For 13 point defects in crystals that contain cadmium, the substitution energy, change in volume per atom and distance to the site's neighbours were computed with Quantum ESPRESSO using PBE. The values are collected in the table below.

```
crystal      crystal structure                                                                 defect  substitution energy (eV)  change in volume (%)  mean distance to neighbours (Å)
ZnCdO2                    P3m1                                             Al-doped, cell of 32 atoms                      −3.3                −0.468                            1.843
AlInCdO4                   R3m                                             Ga-doped, cell of 28 atoms                       2.6                 1.102                            1.985
Zn3CdO4                    R3m                                             Li-doped, cell of 32 atoms                       0.5                −1.075                            2.023
ZrCd2O4                 spinel                                              N-doped, cell of 28 atoms                       4.9                 0.313                            2.097
Cd2SnO4                   Imma                                              N-doped, cell of 28 atoms                       4.5                 0.254                            2.194
CdSiN2                     R3m                                             Ag-doped, cell of 28 atoms                       1.0                −1.290                            2.236
Cd3HgTe4                   R3m                                             As-doped, cell of 32 atoms                       1.4                −1.552                            2.636
Mg2BeCd2Te5                R3m                                             Sb-doped, cell of 30 atoms                       2.0                −0.200                            2.769
CdTe                        C2  Al-doped, −1.5% biaxial strain in the (10-10) plane, cell of 24 atoms                       0.8                −0.563                            2.775
Cd3TeSeS                    Cm                                             Sb-doped, cell of 24 atoms                       1.3                −0.403                            2.791
MgCdTe2                   P3m1                                             Sb-doped, cell of 36 atoms                       2.2                 0.028                            2.800
CaLi4CdGe2                R-3m                                             Sc-doped, cell of 32 atoms                      −0.1                −1.438                            2.997
Cd                         hcp     Mg-doped, +2% biaxial strain in the (0001) plane, cell of 36 atoms                      −0.3                −0.297                            3.110
```

Of the crystals listed, N-doped ZrCd2O4 has the highest substitution energy, at 4.9 eV, and Al-doped ZnCdO2 the lowest, at −3.3 eV. The table shows a general tendency for the change in volume per atom to rise with the substitution energy, even if individual crystals depart from it. A comparison of As-doped Cd3HgTe4 with Mg-doped Cd runs the other way. With 1.4 eV against −0.3 eV, the substitution energy of As-doped Cd3HgTe4 is higher, while its change in volume per atom, −1.552 % against −0.297 %, is smaller.